# Calculated density, band gap and volume per atom for crystals that contain oxygen

The workflow computed density, band gap and volume per atom for 7 crystals that contain oxygen. It used SCAN as the method and VASP 6.6.1 as the program. The results are collected in the following table.

| crystal | structure | density (g/cm³) | band gap (eV) | volume per atom (Å³) |
|---|---|---|---|---|
| Sr2ScTaO6 | Pmm2 | 6.19 | 2.1 | 13.33 |
| YAgO3 | P6_3cm | 5.97 | 0.0 | 13.61 |
| BaCaZr2O6 | Amm2 | 5.24 | 3.9 | 14.45 |
| Na2PbO2 | C2/c | 5.00 | 2.1 | 18.96 |
| MgTiO3 | cubic perovskite | 3.61 | 2.3 | 11.06 |
| MgAl2O4 | spinel | 3.60 | 6.2 | 9.37 |
| TiSiO4 | F-43m | 1.90 | 4.6 | 20.43 |

Of all crystals in the table, TiSiO4 has the largest volume per atom, with 20.43 Å³. MgAl2O4 has the smallest, with 9.37 Å³. No clear tendency links the volume per atom to the band gap in these data.